**Calculated densities for crystals that contain oxygen**

The table lists the densities of 12 crystals that contain oxygen, calculated with MACE-MPA-0 in MACE. The mean atomic mass does not come from the calculations. It follows from the formula.

| crystal | mean atomic mass (u) | density (g/cm³) |
|---|---|---|
| InHgO2 (P6_3/mmc) | 86.9 | 8.7 |
| ZrHf2Pb3O9 (P4/mmm) | 80.9 | 9.2 |
| Lu2MgSnO6 (P4/mmm) | 58.9 | 8.0 |
| La3AlO6 (Cm) | 54.0 | 6.0 |
| Ba2TiRuO6 (P4/mmm) | 52.0 | 6.5 |
| ZrHfNb2O8 (Pmm2) | 48.6 | 7.2 |
| Ga2CdO4 (spinel) | 45.1 | 6.3 |
| Zr2HfTiO8 (Amm2) | 44.7 | 6.6 |
| Sr2ZrGeO6 (Amm2) | 43.5 | 5.3 |
| SiSn3O8 (Pmmm) | 42.7 | 6.2 |
| TaNbH2O6 (R3) | 37.2 | 6.6 |
| Li8SnO6 (R-3) | 18.0 | 3.3 |

The density ranges from 3.3 g/cm³ for Li8SnO6 to 9.2 g/cm³ for ZrHf2Pb3O9. A higher density tends to go with a higher mean atomic mass.

TaNbH2O6 and La3AlO6 go against this tendency: TaNbH2O6 has the higher density (6.6 g/cm³ against 6.0 g/cm³), yet its mean atomic mass is lower (37.2 u against 54.0 u). We compare the two factors of the density. The mean atomic mass of La3AlO6 is higher, which raises its density, but its volume per atom of 14.867 Å³ exceeds the 9.295 Å³ of TaNbH2O6 by enough that La3AlO6 is still the less dense crystal.